This table holds calculated mean nearest-neighbour distance and maximum atomic spin moment for 7 crystals of 5 elements. The method was PBEsol, and the program Quantum ESPRESSO.

```
crystal        structure  mean nearest-neighbour distance (Å)  max. spin moment of an atom (μB)
NaSr6LiIr2O12        R32                                2.147                              0.80
CsLaTaFeO6         F-43m                                2.165                              3.79
KMgNiIO6            P312                                2.041                              1.53
Ba2Mn2Se2OF2      I4/mmm                                2.482                              3.84
SrZrVPbO6          F-43m                                2.108                              0.71
MnFe5Co2NiPt          Pm                                2.429                              2.76
Ti2NbVCr2N6         P3m1                                2.065                              1.97
```

Of all entries, Ba2Mn2Se2OF2 has the largest mean nearest-neighbour distance (2.482 Å) and KMgNiIO6 the smallest (2.041 Å). A larger mean nearest-neighbour distance mostly goes together with a larger maximum atomic spin moment in this table. Compared with Ti2NbVCr2N6, NaSr6LiIr2O12 has a larger mean nearest-neighbour distance, 2.147 Å against 2.065 Å. Its maximum atomic spin moment, however, is smaller: 0.80 μB against 1.97 μB.